Crystals that contain platinum and their density, maximum zone-centre phonon frequency without LO shift, density of states near the Fermi level and minimum optical phonon frequency

Listed here are 7 crystals that contain platinum with their density, maximum zone-centre phonon frequency without LO shift, density of states near the Fermi level and minimum optical phonon frequency, each obtained from a WC calculation in SIESTA 5.4.2.

\begin{tabular}{lrrrr}
\hline
crystal & density (g/cm³) & max. phonon at Γ, no LO shift (cm⁻¹) & DOS within 0.2 eV of the Fermi level (states/eV per atom) & min. optical phonon at Γ (cm⁻¹) \\
\hline
PtTe (P4\_2/mmc) & 10.12 & 225.12 & 0.18 & 64.25 \\
PtSi (P2\_13) & 12.45 & 312.99 & 0.24 & 48.43 \\
PtAs2O6 (P-31m) & 7.54 & 532.30 & 0.34 & 136.23 \\
CuPtSn2 (P-3m1) & 10.53 & 226.03 & 0.37 & 100.53 \\
PtSO (P4/nmm) & 10.72 & 423.75 & 0.51 & -345.22 \\
AuPt3 (Cu3Au type) & 20.72 & 198.42 & 1.03 & 124.54 \\
PtRu (P4/mmm) & 17.25 & 210.00 & 1.37 & 158.12 \\
\hline
\end{tabular}

For density of states near the Fermi level, the range runs from 0.18 states/eV per atom for PtTe up to 1.37 states/eV per atom for PtRu. With some exceptions, the crystals whose density is higher also show a higher density of states near the Fermi level. Against this trend, PtSi has a higher density than CuPtSn2 (12.45 g/cm³ and 10.53 g/cm³), but its density of states near the Fermi level of 0.24 states/eV per atom is lower than the 0.37 states/eV per atom of CuPtSn2. Where the phonon table shows a negative frequency, the frequency is in fact imaginary. This indicates that the structure is not stable in its present form.